Collected here are the density of states near the Fermi level, distance to the site's neighbours and change in volume per atom of 12 point defects in crystals that contain carbon. None of the values is taken from experiment, since each was obtained in an LDA calculation with the unnamed plane-wave code.

```
crystal    crystal structure                      defect  DOS within 0.4 eV of the Fermi level (states/eV per atom)  mean distance to neighbours (Å)  change in volume (%)
Si4Ge2C                   Cm                    12.5% Ga                                                       0.10                            2.347                  −0.2
Si4Ge3C                P-43m  Bi-doped, cell of 64 atoms                                                       0.12                            2.580                   1.2
SiGe2C                   R3m  Mn-doped, cell of 28 atoms                                                       0.18                            1.888                  −3.0
YTaC2                   R-3m  Hf-doped, cell of 28 atoms                                                       0.20                            2.276                   1.0
TaC                rock salt  Sc-doped, cell of 54 atoms                                                       0.30                            2.233                   0.2
Ti5Al2C3                R-3m  Nb-doped, cell of 40 atoms                                                       0.35                            2.189                   0.5
TiMo3C2N2              P-3m1                       25% P                                                       0.37                            2.417                   4.5
WSiC2                 P6_3mc                    5.56% Bi                                                       0.38                            2.250                   1.5
TiTa3C3                  R3m                     16.7% P                                                       0.40                            2.474                   5.3
Nb4P3C                  P3m1                     16.7% S                                                       0.46                            2.559                  −0.1
TaNbC2                 P-6m2  Sb-doped, cell of 36 atoms                                                       0.57                            2.424                   1.3
ZrHfC                 Pmn2_1  Ta-doped, cell of 24 atoms                                                       0.62                            2.171                  −1.0
```

- The density of states near the Fermi level of Ta-doped ZrHfC, 0.62 states/eV per atom, is the highest in the set, whereas that of Si4Ge2C with 12.5% Ga, 0.10 states/eV per atom, is the lowest.
- Comparing the density of states near the Fermi level with the change in volume per atom, we find no consistent pattern in these data.
- For the 3 crystals that contain germanium, the mean density of states near the Fermi level is 0.13 states/eV per atom, and for all other crystals in the table it is 0.41 states/eV per atom.